## Computed change in volume per atom and distance to the site's neighbours for point defects in crystals that contain arsenic

The table covers 9 point defects in crystals that contain arsenic. Their change in volume per atom and distance to the site's neighbours were obtained from calculations with PBEsol in GPAW 26.7.0.

```
crystal       crystal structure                                                                defect  change in volume (%)  mean distance to neighbours (Å)
In4As3P                    Amm2                                                                25% Pb                  5.68                            2.741
AlInAsP                    Pmm2                                                                25% Pb                  2.41                            2.698
In6SbAs2P3                 P3m1                                            Sn-doped, cell of 36 atoms                  1.14                            2.727
Al3As2P                    P3m1  Ge-doped, +1.2% biaxial strain in the (0001) plane, cell of 24 atoms                  0.75                            2.474
GaAlAs2                   I-4m2                                            Se-doped, cell of 32 atoms                  0.54                            2.562
Al3Ga3Sb4As2                 Cm                                                                25% Sn                 −0.01                            2.624
AlGa2As3                   Imm2                                            Fe-doped, cell of 30 atoms                 −0.53                            2.389
GaIn2As3                  I-4m2                                                                25% Cd                 −0.89                            2.597
Al3SbAs2                   P3m1                                                              16.7% Be                 −4.54                            2.358
```

The change in volume per atom ranges from −4.54 % for Al3SbAs2 with 16.7% Be to 5.68 % for In4As3P with 25% Pb. Crystals with a larger change in volume per atom tend to have a larger distance to the site's neighbours as well. Compare Ge-doped Al3As2P and Al3Ga3Sb4As2 with 25% Sn: change in volume per atom 0.75 % and −0.01 %, distance to the site's neighbours 2.474 Å and 2.624 Å. Despite the larger change in volume per atom, Ge-doped Al3As2P has the smaller distance to the site's neighbours.